For 10 crystals that contain ruthenium, the volume per atom and density were calculated with PET-OMAD-S, using UPET 0.3.1, and are listed below. The mean atomic mass follows from the chemical formula and is not a result of the calculations.

```
crystal,volume per atom (Å³),density (g/cm³),mean atomic mass (u)
RuPSe (P2_1/c),16.03,7.29,70.3
ZrRuSi (P-62m),15.56,7.84,73.5
RuW3 (P2/m),15.20,17.82,163.1
TiNb4Ru5 (P4/mmm),15.18,10.12,92.5
RuMo (R-3m),14.37,11.38,98.5
RuSi (rock salt),13.97,7.67,64.6
TiVRu2 (Heusler),13.59,9.19,75.2
NiPtRu2 (P2/m),13.13,14.42,114.0
PdRuSi2 (P2_1),13.08,8.37,65.9
Ru2SiGe (P-3m1),12.89,9.75,75.7
```

Of all entries, RuPSe has the largest volume per atom (16.03 Å³) and Ru2SiGe the smallest volume per atom (12.89 Å³). Within this table, knowing the volume per atom of a crystal does not indicate its density.

Density in g/cm³ is 1.6605 times the ratio of mean atomic mass, in u, to volume per atom, in Å³. A similar volume per atom does not imply a similar density: RuW3 has 15.20 Å³ and 17.82 g/cm³, TiNb4Ru5 has 15.18 Å³ and 10.12 g/cm³.